This table summarizes volume per atom and minimum optical phonon frequency of 11 crystals of space group R32, as computed at the PET-OMat-S level with UPET. No calculation enters the mean atomic mass, which is fixed by the formula.

| crystal | volume per atom (Å³) | mean atomic mass (u) | min. optical phonon at Γ (cm⁻¹) |
|---|---|---|---|
| SrTiBi2O6 | 16.82 | 64.9 | −255 |
| LaTiAl2O6 | 10.48 | 33.7 | −223 |
| LiNb2AgO6 | 11.92 | 39.7 | −192 |
| Fe3Au3O8 | 12.96 | 63.3 | −107 |
| V2In3As3 | 20.28 | 83.9 | −39 |
| Au5Bi | 19.89 | 199.0 | 42 |
| V2Al3As3 | 15.89 | 50.9 | 57 |
| Ag5Sn | 18.76 | 109.7 | 61 |
| Co5Mo3 | 12.48 | 72.8 | 99 |
| Zr3Te2S | 22.30 | 93.5 | 108 |
| AlFeO3 | 9.64 | 26.2 | 194 |

Among all entries, Zr3Te2S has the largest volume per atom at 22.30 Å³, while AlFeO3 has the smallest at 9.64 Å³. Where the mean atomic mass is higher, the volume per atom is usually larger too.

Compared with Zr3Te2S, Au5Bi has a higher mean atomic mass (199.0 u versus 93.5 u) and yet a smaller volume per atom (19.89 Å³ versus 22.30 Å³). A mean volume per atom of 12.36 Å³ is found for the 5 crystals that contain oxygen. The remaining crystals average 18.27 Å³. Imaginary phonon frequencies appear in the table with a negative sign, and they mark the structure as not stable in this form.